For 13 crystals of space group P-3m1, the table shows the minimum optical phonon frequency, shear modulus and elastic constant C44. These were obtained from PBEsol calculations in VASP.

```
crystal     min. optical phonon at Γ (cm⁻¹)  shear modulus (GPa)  C44 (GPa)
Al3Ni2                                202.4                 92.2      95.21
Y2O3                                  140.1                 51.5      87.55
Ti2InN3                               129.3                139.7     131.27
Zr2HfN3                               125.6                165.2     204.98
SrMg2As2                              106.3                 37.5      41.93
BaCa2S3                                86.8                 34.0      43.29
LiSbTe2                                73.5                 21.3      24.31
BaCaLi2Bi2                             61.4                 26.6      27.77
CsRbI2                                 44.2                  4.4       7.64
Pb3Te2S                                42.5                 28.1      46.43
AgPt                                   41.7                 62.1      36.81
GaIn2Cu3O6                             34.9                 40.2      20.82
Cs2NaI3                                34.2                  4.9       9.25
```

The minimum optical phonon frequency ranges from 34.2 cm⁻¹ for Cs2NaI3 to 202.4 cm⁻¹ for Al3Ni2. In most cases, a higher elastic constant C44 goes with a higher minimum optical phonon frequency. Pb3Te2S and LiSbTe2 go against this tendency. The elastic constant C44 of Pb3Te2S is higher, 46.43 GPa against 24.31 GPa. Yet its minimum optical phonon frequency is lower, 42.5 cm⁻¹ against 73.5 cm⁻¹.